Calculated formation energy, maximum zone-centre phonon frequency without LO shift, band gap and volume per atom for crystals that contain oxygen

For 11 crystals that contain oxygen, we calculated the formation energy, maximum zone-centre phonon frequency without LO shift, band gap and volume per atom with PBEsol in VASP 6.6.1, and the results are collected below.

\begin{tabular}{lrrrrr}
\hline
crystal & structure & formation energy (eV/atom) & max. phonon at Γ, no LO shift (cm⁻¹) & band gap (eV) & volume per atom (Å³) \\
\hline
NaScO2 & I4\_1/amd & -2.86 & 481.41 & 3.5 & 11.25 \\
MgHfO3 & R-3 & -3.29 & 660.46 & 5.0 & 11.34 \\
NaSc2FeO6 & R-3 & -2.39 & 700.10 & 0.8 & 11.42 \\
ScSbO4 & Cmmm & -2.45 & 755.19 & 1.5 & 11.90 \\
Sr2TaGaO6 & Fm-3m & -2.88 & 859.99 & 3.9 & 12.27 \\
TiSnO3 & Amm2 & -2.38 & 620.66 & 1.2 & 12.41 \\
LaZn2SbO6 & R-3 & -2.05 & 659.72 & 2.7 & 13.48 \\
SrZrSnPbO6 & F-43m & -2.44 & 820.75 & 3.2 & 13.80 \\
YNbCd2O6 & Fm-3m & -1.97 & 886.02 & 0.0 & 13.93 \\
WMoO6 & P4mm & -2.10 & 1009.12 & 0.1 & 13.94 \\
SrHfCO & P3m1 & -1.48 & 592.23 & 1.4 & 18.27 \\
\hline
\end{tabular}

A larger volume per atom tends to go with a higher formation energy, although not in every case. Comparing Sr2TaGaO6 and NaSc2FeO6 shows an exception. The volume per atom is larger for Sr2TaGaO6 (12.27 Å³) than for NaSc2FeO6 (11.42 Å³). The formation energy, however, is lower for Sr2TaGaO6 (−2.88 eV/atom) than for NaSc2FeO6 (−2.39 eV/atom). Likewise, SrZrSnPbO6 and TiSnO3 do not follow the trend. The volume per atom of SrZrSnPbO6 is larger, at 13.80 Å³ against 12.41 Å³ for TiSnO3, yet the formation energy of SrZrSnPbO6, −2.44 eV/atom, is lower than that of TiSnO3, −2.38 eV/atom. The formation energy ranges from −3.29 eV/atom for MgHfO3 up to −1.48 eV/atom for SrHfCO. MgHfO3 and NaSc2FeO6 have almost the same volume per atom (11.34 Å³ and 11.42 Å³), but their formation energy differs clearly: −3.29 eV/atom against −2.39 eV/atom.